Calculated effective hole mass and elastic constant C11 of crystals of space group P4/nmm

The table below gives effective hole mass and elastic constant C11 for 6 crystals of space group P4/nmm, calculated with PBE using VASP.

```
crystal  hole mass (mₑ)  C11 (GPa)
YInN2             0.730      279.3
LuHS              0.716      187.7
ScInN2            0.512      346.8
BaZnPF            0.484      106.4
LaZnPO            0.418      166.9
NaAgTe            0.175       56.5
```

As a rule, the effective hole mass is larger where the elastic constant C11 is higher. This is a tendency, not a strict law. ScInN2 and YInN2 go against this tendency. ScInN2 has the higher elastic constant C11 of the two (346.8 GPa against 279.3 GPa), yet its effective hole mass (0.512 mₑ) is smaller than that of YInN2 (0.730 mₑ). The effective hole mass ranges from 0.175 mₑ for NaAgTe to 0.730 mₑ for YInN2.